The table below lists the substitution energy and density of states near the Fermi level of 12 arsenic-doped crystals that contain phosphorus, which I calculated with PBEsol in VASP 6.6.1.

```
crystal   crystal structure                      defect  substitution energy (eV)  DOS within 0.4 eV of the Fermi level (states/eV per atom)
AlGaSbP                 R3m  As-doped, cell of 28 atoms                       0.0                                                       0.05
InPd5P               P4/mmm  As-doped, cell of 28 atoms                       0.7                                                       0.21
TaNbMoP3                 R3  As-doped, cell of 24 atoms                       0.9                                                       0.38
LaIrP                I4_1md  As-doped, cell of 30 atoms                       0.5                                                       0.60
NiWP                  P-62m  As-doped, cell of 27 atoms                       1.4                                                       0.59
ZrRuP                  Pnma  As-doped, cell of 24 atoms                       0.9                                                       0.55
MgRh6P4               P-6m2  As-doped, cell of 33 atoms                       0.9                                                       0.44
MnNiP                 P-62m  As-doped, cell of 27 atoms                       1.1                                                       0.65
Nb2PC              P6_3/mmc  As-doped, cell of 32 atoms                       0.7                                                       0.34
MoP                 WC type  As-doped, cell of 36 atoms                       1.1                                                       0.39
AlInSbP                 R3m  As-doped, cell of 28 atoms                      -0.1                                                       0.10
TiMoP2                 Imm2  As-doped, cell of 36 atoms                       0.8                                                       0.29
```

Of the crystals in the table, As-doped NiWP has the highest substitution energy (1.4 eV) and As-doped AlInSbP the lowest (-0.1 eV). Looking at the substitution energies and densities of states near the Fermi level together, a higher substitution energy is mostly accompanied by a higher density of states near the Fermi level. The tendency does not hold for As-doped TaNbMoP3 and As-doped LaIrP. The substitution energy of As-doped TaNbMoP3 is higher (0.9 eV, against 0.5 eV for As-doped LaIrP). Its density of states near the Fermi level is lower (0.38 states/eV per atom, against 0.60 states/eV per atom). Each defect is neutral. Atoms added or removed are exchanged with the pure elements, and the energies are given on that basis.